The following table covers 7 crystals of three elements. The volume per atom and Drude plasma energy given there were calculated in the unnamed code with r2SCAN.

```json
[
  {"crystal": "AgPdSn2 (P-3m1)", "volume per atom (Å³)": 21.54, "Drude plasma energy (eV)": 7.020},
  {"crystal": "MgNiSb (half-Heusler)", "volume per atom (Å³)": 18.30, "Drude plasma energy (eV)": 5.891},
  {"crystal": "Al3NiRh2 (P-3m1)", "volume per atom (Å³)": 12.83, "Drude plasma energy (eV)": 5.440},
  {"crystal": "AlMoN2 (P3m1)", "volume per atom (Å³)": 11.12, "Drude plasma energy (eV)": 3.582},
  {"crystal": "MoSi2C3 (P3m1)", "volume per atom (Å³)": 11.18, "Drude plasma energy (eV)": 2.476},
  {"crystal": "CuSnSb (Pmn2_1)", "volume per atom (Å³)": 22.73, "Drude plasma energy (eV)": 5.958},
  {"crystal": "Ta2RuW (P4/mmm)", "volume per atom (Å³)": 16.26, "Drude plasma energy (eV)": 4.129}
]
```

The largest volume per atom belongs to CuSnSb (22.73 Å³), and the smallest volume per atom to AlMoN2 (11.12 Å³). Crystals with a higher Drude plasma energy tend, on the whole, to have a larger volume per atom as well. An exception can be seen in AgPdSn2, whose Drude plasma energy (7.020 eV) is higher than that of CuSnSb (5.958 eV), while its volume per atom (21.54 Å³) is smaller than that of CuSnSb (22.73 Å³).